# Minimum direct gap and volume per atom for a set of crystals that contain oxygen

For 17 crystals that contain oxygen I computed the minimum direct gap and volume per atom with PBE+U in SIESTA, and the results are collected in the table below.

| crystal | minimum direct gap (eV) | volume per atom (Å³) |
|---|---|---|
| GeSnO4 (F-43m) | 1.1 | 26.12 |
| ScInCu2O4 (C2/m) | 1.3 | 13.88 |
| CdSeO4 (Cmcm) | 1.6 | 14.62 |
| V4AgBiO12 (P-1) | 1.7 | 15.41 |
| Li2NiP2O7 (Imma) | 1.9 | 12.26 |
| SiGeO4 (Cmmm) | 2.2 | 9.01 |
| SrTi2SnO6 (P4mm) | 2.2 | 12.58 |
| HfTiPb2O6 (Amm2) | 2.4 | 13.78 |
| YTaO4 (P-4m2) | 2.8 | 11.67 |
| Mg2CrWO8 (Amm2) | 2.8 | 13.32 |
| ZrTiO4 (P2/c) | 2.9 | 13.31 |
| Na2H2SO (Pm) | 3.0 | 14.99 |
| V2Pb3O8 (C2) | 3.1 | 15.97 |
| Pb3As2O8 (C2) | 3.2 | 16.24 |
| MgGeO3 (R-3) | 3.4 | 10.32 |
| Sr2ZrHfO6 (I4/m) | 3.8 | 14.12 |
| MnCO3 (R-3c) | 4.5 | 10.68 |

Sorting by minimum direct gap tells little about the volume per atom here, as the two do not appear to be related. The minimum direct gap is largest for MnCO3, at 4.5 eV, and smallest for GeSnO4, at 1.1 eV.